**Results for films that contain carbon: mean nearest-neighbour distance, surface energy, electron affinity and band gap**

We calculated the mean nearest-neighbour distance, surface energy, electron affinity and band gap of 9 films that contain carbon with PBE, using GPAW 26.7.0. The results are collected in the table.

| crystal | crystal structure | film | mean nearest-neighbour distance (Å) | surface energy (J/m²) | electron affinity (eV) | band gap (eV) |
|---|---|---|---|---|---|---|
| Rb2PdC2(11-20) | P-3m1 | 5.5 Å | 2.089 | 0.20 | 0.71 | 0.83 |
| GeSn2C(11-20) | R3m | 6.0 Å | 2.213 | 0.29 | 4.18 | 0.17 |
| NaC(110) | I4_1/acd | 7.2 Å | 1.898 | 0.44 | 1.55 | 3.37 |
| SiSn2C(11-20) | P3m1 | 7.8 Å | 2.269 | 0.53 | 4.24 | 0.46 |
| In2CS(11-20) | R3m | 3.8 Å | 2.230 | 0.60 | 4.18 | 1.01 |
| Si3GeC2(100) | Imm2 | 6.5 Å | 1.937 | 1.37 | 4.71 | 0.37 |
| SiSnC2(11-20) | P3m1 | 5.0 Å | 1.919 | 1.75 | 4.71 | 0.00 |
| TiSiC2(11-20) | R3m | 8.0 Å | 1.898 | 1.91 | 3.56 | 0.67 |
| Si5SnC6(10-10) | P31m | 9.5 Å | 1.864 | 2.36 | 4.09 | 1.72 |

We split the table into the 5 crystals that contain silicon and the rest. Their mean electron affinities were 4.26 eV and 2.65 eV. In most cases, the crystals with the larger band gap showed the smaller electron affinity. In2CS(11-20) and TiSiC2(11-20) went against the tendency. The band gap was larger for In2CS(11-20) (1.01 eV) than for TiSiC2(11-20) (0.67 eV), while the electron affinity of In2CS(11-20) (4.18 eV) was larger than that of TiSiC2(11-20) (3.56 eV). We saw the same kind of deviation for Si5SnC6(10-10) and Rb2PdC2(11-20). Here Si5SnC6(10-10) showed the larger band gap (1.72 eV, compared with 0.83 eV for Rb2PdC2(11-20)), but the electron affinity computed for Si5SnC6(10-10), 4.09 eV, was larger than the 0.71 eV computed for Rb2PdC2(11-20).